**Lattice parameter b, lattice parameter a and density of crystals of space group Pmc2_1 that contain nitrogen**

For 7 crystals of space group Pmc2_1 that contain nitrogen I ran PBEsol calculations in ABINIT 10.8.3 to get the lattice parameter b, lattice parameter a and density. The values are in the table.

```
crystal	b (Å)	a (Å)	density (g/cm³)
ZnInNO	5.79	3.4692	6.4
ZnGaNO	5.58	3.2048	5.9
InAlN2	5.76	3.2953	5.5
ZnAlNO	5.50	3.1538	4.6
AlGaPN	6.06	3.4733	3.9
AlBN2	5.01	2.8170	3.4
AlBPN	5.72	3.2233	3.0
```

Of all rows, AlGaPN shows the largest lattice parameter a, at 3.4733 Å. The smallest lattice parameter a belongs to AlBN2, at 2.8170 Å. Ordering the table by the lattice parameter b also orders it by the lattice parameter a, row for row. The series ZnAlNO 3.1538 Å, ZnGaNO 3.2048 Å, ZnInNO 3.4692 Å shows the lattice parameter a going up with each step down the group.